**Films with (010) faces: calculated surface energy and ionisation energy**

The table below lists the surface energy and ionisation energy of 15 films with (010) faces. All values were calculated with r2SCAN in VASP.

<table>
<tr><th>crystal</th><th>crystal structure</th><th>film</th><th>surface energy (J/m²)</th><th>ionisation energy (eV)</th></tr>
<tr><td>Mg3SnPb2Se6(010)</td><td>C2/m</td><td>6.2 Å</td><td>0.61</td><td>4.0</td></tr>
<tr><td>AlGa4InN6(010)</td><td>Cm</td><td>14.7 Å</td><td>1.85</td><td>6.2</td></tr>
<tr><td>Sc2Ge2Te4Se(010)</td><td>Cm</td><td>5.8 Å</td><td>0.16</td><td>5.3</td></tr>
<tr><td>Mg2Zn2CdTe5(010)</td><td>Imm2</td><td>8.9 Å</td><td>0.32</td><td>5.7</td></tr>
<tr><td>Ga4InP5(010)</td><td>Cm</td><td>7.8 Å</td><td>0.83</td><td>5.6</td></tr>
<tr><td>LaLuY2O6(010)</td><td>Cm</td><td>3.6 Å</td><td>1.19</td><td>4.8</td></tr>
<tr><td>V2O5(010)</td><td>Pmmn</td><td>17.4 Å</td><td>0.77</td><td>6.9</td></tr>
<tr><td>TiO2(010)</td><td>Pbca</td><td>4.6 Å</td><td>0.94</td><td>8.4</td></tr>
<tr><td>V2Mn2O7(010)</td><td>C2/m</td><td>12.8 Å</td><td>0.77</td><td>5.2</td></tr>
<tr><td>Si2GeSnC2(010)</td><td>Cm</td><td>3.4 Å</td><td>0.90</td><td>5.2</td></tr>
<tr><td>ZnCdTe2(010)</td><td>Cm</td><td>11.1 Å</td><td>0.28</td><td>5.5</td></tr>
<tr><td>Zn3SeS2(010)</td><td>Imm2</td><td>17.3 Å</td><td>0.55</td><td>6.0</td></tr>
<tr><td>AlBN2(010)</td><td>Cm</td><td>4.0 Å</td><td>2.81</td><td>4.9</td></tr>
<tr><td>CsGeBr2Cl(010)</td><td>Cm</td><td>8.0 Å</td><td>0.09</td><td>6.2</td></tr>
<tr><td>AlGa2As2P(010)</td><td>Cm</td><td>5.9 Å</td><td>0.87</td><td>5.5</td></tr>
</table>

The highest surface energy in the table belongs to AlBN2(010), with 2.81 J/m², and the lowest surface energy to CsGeBr2Cl(010), with 0.09 J/m². The ionisation energy does not follow the surface energy in any obvious way here. The mean surface energy is 1.84 J/m² for the 3 crystals that contain aluminium and 0.62 J/m² for all other entries.